Calculated effective electron mass, mean nearest-neighbour distance, density and effective hole mass of crystals that contain gallium

The table below lists the effective electron mass, mean nearest-neighbour distance, density and effective hole mass of 17 crystals that contain gallium, all calculated with r2SCAN+D3(BJ) in VASP.

| crystal | electron mass (mₑ) | mean nearest-neighbour distance (Å) | density (g/cm³) | hole mass (mₑ) |
|---|---|---|---|---|
| GaBiTeSe2 (R3m) | 0.243 | 2.78 | 6.9 | 0.42 |
| Ga4Tl4Se7S (P3m1) | 0.085 | 2.56 | 6.4 | 0.30 |
| GaIn5Te3Se3 (Cm) | 0.112 | 2.64 | 5.5 | 0.21 |
| GaIn5Se6 (Cm) | 0.121 | 2.59 | 5.4 | 0.23 |
| Ga2In4TeSe5 (Cm) | 0.121 | 2.58 | 5.4 | 0.24 |
| GaSb3Te2SeS3 (Cm) | 0.296 | 2.62 | 5.4 | 0.58 |
| GaIn3Te2SeS (P3m1) | 0.130 | 2.66 | 5.3 | 0.29 |
| GaIn3Te2SeS (Cm) | 0.135 | 2.63 | 5.3 | 0.24 |
| GaIn2As2P (I-4m2) | 0.044 | 2.51 | 5.3 | 0.10 |
| Ga2InSe3 (Cm) | 0.134 | 2.50 | 5.2 | 0.27 |
| Ga2Se5 (C2/m) | 0.231 | 2.42 | 5.1 | 0.73 |
| Ga2In2Se3S (Cm) | 0.140 | 2.51 | 5.1 | 0.28 |
| Ga4Te2SeS (Cm) | 0.224 | 2.47 | 5.0 | 0.35 |
| GaSe (C2/m) | 0.296 | 2.45 | 4.9 | 0.32 |
| Ga8Se5S3 (P3m1) | 0.222 | 2.41 | 4.7 | 0.38 |
| AlGa2In3Se3S3 (Cm) | 0.198 | 2.48 | 4.6 | 0.39 |
| Al3GaSb2P2 (P-4m2) | 0.399 | 2.48 | 3.9 | 0.25 |

Of the crystals listed, Al3GaSb2P2 has the largest effective electron mass, 0.399 mₑ, and GaIn2As2P the smallest, 0.044 mₑ. As a rule, though not always, a crystal with a larger effective hole mass also has a larger effective electron mass. An exception is found in AlGa2In3Se3S3 and Al3GaSb2P2, where the crystal with the larger effective hole mass, AlGa2In3Se3S3 (0.39 mₑ against 0.25 mₑ), has the smaller effective electron mass, 0.198 mₑ against 0.399 mₑ. One more exception involves Ga4Tl4Se7S and GaIn3Te2SeS (Cm). If we compare the two, the effective hole mass of Ga4Tl4Se7S is larger, 0.30 mₑ against 0.24 mₑ. Its effective electron mass, however, is smaller: 0.085 mₑ for Ga4Tl4Se7S and 0.135 mₑ for GaIn3Te2SeS (Cm).

A calculation of this kind does not establish that a crystal can be made, and some of the crystals considered here exist only on paper.